### Calculated values of substitution energy and density of states near the Fermi level across silicon-doped crystals that contain platinum

Each row of the table corresponds to one of 9 silicon-doped crystals that contain platinum and gives its substitution energy and density of states near the Fermi level. The values were calculated with r2SCAN using the unnamed code.

| crystal | crystal structure | defect | substitution energy (eV) | DOS within 0.4 eV of the Fermi level (states/eV per atom) |
|---|---|---|---|---|
| AlCuPt2 | P4/mmm | Si-doped, cell of 32 atoms | 1.28 | 0.206 |
| Zn3Al2Pt3 | Pm | Si-doped, cell of 32 atoms | 1.13 | 0.270 |
| AlPt | P2_13 | Si-doped, cell of 32 atoms | 1.01 | 0.106 |
| AlPt3 | I4/mcm | Si-doped, cell of 32 atoms | 0.96 | 0.466 |
| Ti2Al2Cu2PtIr | P-4m2 | Si-doped, cell of 32 atoms | 0.59 | 0.467 |
| PtSb2 | Pa-3 | Si-doped, cell of 48 atoms | 0.57 | 0.151 |
| Al6Ni2CuPt | P3m1 | Si-doped, cell of 30 atoms | 0.51 | 0.197 |
| Sc4GaPt3 | R-3m | Si-doped, cell of 32 atoms | 0.23 | 0.555 |
| PdPtGe | Pm | Si-doped, cell of 27 atoms | -0.66 | 0.213 |

The densities of states near the Fermi level do not follow the substitution energies in any clear way across this set. The substitution energy ranges from -0.66 eV for Si-doped PdPtGe up to 1.28 eV for Si-doped AlCuPt2. All defects are neutral, and their energies refer to atoms exchanged with the pure elements.